### Table of work function, density of states near the Fermi level and surface energy for films with (010) faces

For each of 14 films with (010) faces, the table gives the work function, density of states near the Fermi level and surface energy as calculated with r2SCAN in VASP.

```
crystal         crystal structure    film  work function (eV)  DOS within 0.2 eV of the Fermi level (states/eV per atom)  surface energy (J/m²)
PdIrGe2(010)               Pmc2_1  12.4 Å               4.376                                                      0.208                  1.585
Ti3CN2(010)                  Cmmm   6.4 Å               3.275                                                      0.272                  1.642
Pd5PtSi3(010)                Amm2   5.6 Å               4.711                                                      0.280                  1.588
NiPt3Si4(010)              P2_1/m   7.1 Å               4.778                                                      0.337                  1.637
ScTi2N3(010)                 Immm   6.4 Å               2.545                                                      0.375                  1.430
Sc2Pt3Si2(010)               Pbam  13.0 Å               3.648                                                      0.382                  1.939
HfWO4(010)                   Cmmm   6.9 Å               3.221                                                      0.398                  0.991
Pd2SiGe(010)               Pmc2_1   6.2 Å               4.272                                                      0.432                  1.617
TiNb2N3(010)                 Cmcm   7.6 Å               3.826                                                      0.442                  2.205
ReW3(010)                    Immm   6.6 Å               4.909                                                      0.734                  3.379
NbW(010)                     Cmmm   9.1 Å               4.683                                                      0.793                  2.791
WMo2(010)                    Fmmm   4.4 Å               4.483                                                      0.932                  3.027
TiSiGe(010)                  Fdd2   6.5 Å               3.976                                                      0.940                  1.857
WMo(010)                     Cmme   4.5 Å               4.511                                                      0.950                  3.114
```

Where the surface energy is higher, the density of states near the Fermi level is generally higher too. The tendency does not hold for Ti3CN2(010) and HfWO4(010). Here the crystal with the higher surface energy, Ti3CN2(010) (1.642 J/m² against 0.991 J/m²), has the lower density of states near the Fermi level (0.272 states/eV per atom against 0.398 states/eV per atom). The values of density of states near the Fermi level span the interval between PdIrGe2(010), with 0.208 states/eV per atom, and WMo(010), with 0.950 states/eV per atom.